### Maximum zone-centre phonon frequency without LO shift and mean nearest-neighbour distance of crystals of space group P4/mmm

The following table covers 13 crystals of space group P4/mmm and gives their maximum zone-centre phonon frequency without LO shift and mean nearest-neighbour distance as calculated with LDA in the unnamed code. Unlike the other columns, the mean atomic mass follows from the formula rather than from the calculations.

```
crystal    max. phonon at Γ, no LO shift (cm⁻¹)  mean nearest-neighbour distance (Å)  mean atomic mass (u)
Rb2TaNbO6                                   792                                2.160                  54.1
LaLuAl2O6                                   853                                1.978                  46.4
LaYAl2O6                                    819                                1.987                  37.8
Na2TaNbO6                                   907                                2.117                  41.6
Mn4Co3Pt                                    318                                2.440                  74.0
CuAu                                        211                                2.662                 130.3
TiMoN2                                      542                                2.109                  43.0
LuAl2BiO6                                   842                                1.975                  53.4
Li2TaNbO6                                   930                                2.104                  38.4
HfSnO4                                      671                                2.175                  60.2
Ba2CuHgO4                                   630                                2.112                  75.3
NiCu                                        302                                2.436                  61.1
Ca2TiRuO6                                   857                                2.048                  32.5
```

Li2TaNbO6 tops the table in maximum zone-centre phonon frequency without LO shift with 930 cm⁻¹. CuAu sits at the bottom with 211 cm⁻¹. In general, where the maximum zone-centre phonon frequency without LO shift is higher, the mean atomic mass is lower. Compare Rb2TaNbO6 and TiMoN2. The maximum zone-centre phonon frequency without LO shift of Rb2TaNbO6 is higher, 792 cm⁻¹ against 542 cm⁻¹, yet its mean atomic mass of 54.1 u is higher than the 43.0 u of TiMoN2. For the 9 crystals that contain oxygen, the maximum zone-centre phonon frequency without LO shift averages 811 cm⁻¹. The rest average 343 cm⁻¹. Some of these crystals exist only on paper, and calculations of this kind do not show whether all of them can be made.